The bulk modulus, heat capacity at 300 K, lattice parameter a and density below were calculated for 6 crystals of space group P3m1 that contain carbon with PBEsol, using VASP.

| crystal | bulk modulus (GPa) | isobaric heat capacity at 300 K (J/(K·mol of atoms)) | a (Å) | density (g/cm³) |
|---|---|---|---|---|
| Si7C | 101.21 | 19.5 | 3.64 | 2.5 |
| Si5C | 102.21 | 19.1 | 3.57 | 2.5 |
| Si3C | 108.23 | 18.4 | 3.35 | 2.8 |
| TiSi3C4 | 204.16 | 14.9 | 3.14 | 3.4 |
| MoSi3C4 | 221.02 | 15.5 | 3.09 | 4.3 |
| WSi3C4 | 229.87 | 15.5 | 3.09 | 6.0 |

In most cases, a crystal with a larger lattice parameter a also has a higher heat capacity at 300 K. One exception is TiSi3C4 compared with MoSi3C4: a larger lattice parameter a (3.14 Å against 3.09 Å), but a lower heat capacity at 300 K (14.9 J/(K·mol of atoms) against 15.5 J/(K·mol of atoms)). The highest heat capacity at 300 K belongs to Si7C at 19.5 J/(K·mol of atoms), the lowest heat capacity at 300 K to TiSi3C4 at 14.9 J/(K·mol of atoms).